Crystals of three elements, with computed band gap and transverse speed of sound

Listed below are the band gap and transverse speed of sound of 16 crystals of three elements. None of the values is taken from experiment: each was calculated with PBEsol, with VASP 6.6.1 used for the runs.

\begin{tabular}{lrrr}
\hline
crystal & structure & band gap (eV) & transverse speed of sound (km/s) \\
\hline
LiLuCu2 & Heusler & 0.0 & 0.62 \\
Cs2PtH6 & Fm-3m & 3.8 & 1.12 \\
MgZn2S3 & P-3m1 & 0.5 & 3.48 \\
LiCu2P2 & I4/mmm & 0.0 & 2.93 \\
Cs3RbF4 & Pm-3m & 5.2 & 1.59 \\
CaSnO3 & cubic perovskite & 1.7 & 4.07 \\
LaScAl4 & F-43m & 0.0 & 3.31 \\
SrMgS2 & R-3m & 2.4 & 3.28 \\
Al2RhIr & P4/mmm & 0.0 & 3.10 \\
HgCdTe2 & R3m & 0.0 & 1.43 \\
KTaSe3 & cubic perovskite & 0.0 & 2.42 \\
LuAlO3 & R3m & 3.6 & 3.41 \\
Al3Ni2Ru & P4/mmm & 0.0 & 3.86 \\
NbVN2 & P-6m2 & 0.0 & 5.63 \\
Ta2NbN3 & P-6 & 0.0 & 3.93 \\
CsGaF4 & I-4m2 & 5.7 & 1.38 \\
\hline
\end{tabular}

When the band gap is compared with the transverse speed of sound, no consistent pattern is found for these crystals. A mean transverse speed of sound of 1.36 km/s is obtained for the 3 crystals that contain caesium, and one of 3.19 km/s for the rest.